Table of electron affinity, minimum direct gap and ionisation energy for films with (0001) faces

This section reports electron affinity, minimum direct gap and ionisation energy of 9 films with (0001) faces, computed with r2SCAN in the unnamed plane-wave code.

```
crystal        crystal structure             film  electron affinity (eV)  minimum direct gap (eV)  ionisation energy (eV)
Sc2O3(0001)                 R-3c            7.2 Å                   3.318                    5.548                     8.7
SiO2(0001)                P3_221           16.3 Å                   4.155                    4.613                     8.7
SnO2(0001)                P3_221           14.6 Å                   5.520                    2.163                     7.7
TiZnO3(0001)                 R-3           13.8 Å                   3.048                    3.599                     6.6
ScInO3(0001)                 R-3           14.2 Å                   2.859                    3.494                     6.4
Sn3N4(0001)               P6_3/m            3.5 Å                   4.734                    1.665                     6.3
InCu3O2(0001)               R-3m            6.5 Å                   3.759                    1.047                     4.8
C(0001)                 P6_3/mmc  8.3 Å, H-capped                   0.451                    2.914                     3.4
Rb3As(0001)             P6_3/mmc            5.4 Å                   1.598                    0.508                     1.9
```

The largest minimum direct gap in the table belongs to Sc2O3(0001) (5.548 eV), the smallest to Rb3As(0001) (0.508 eV). The ionisation energy and the minimum direct gap broadly rise together: a higher ionisation energy usually comes with a larger minimum direct gap. A counterexample is SnO2(0001) against ScInO3(0001): its ionisation energy is higher (7.7 eV against 6.4 eV), but its minimum direct gap of 2.163 eV is smaller than the 3.494 eV of ScInO3(0001). The mean minimum direct gap is 3.411 eV over the 6 crystals that contain oxygen and 1.696 eV over all other entries.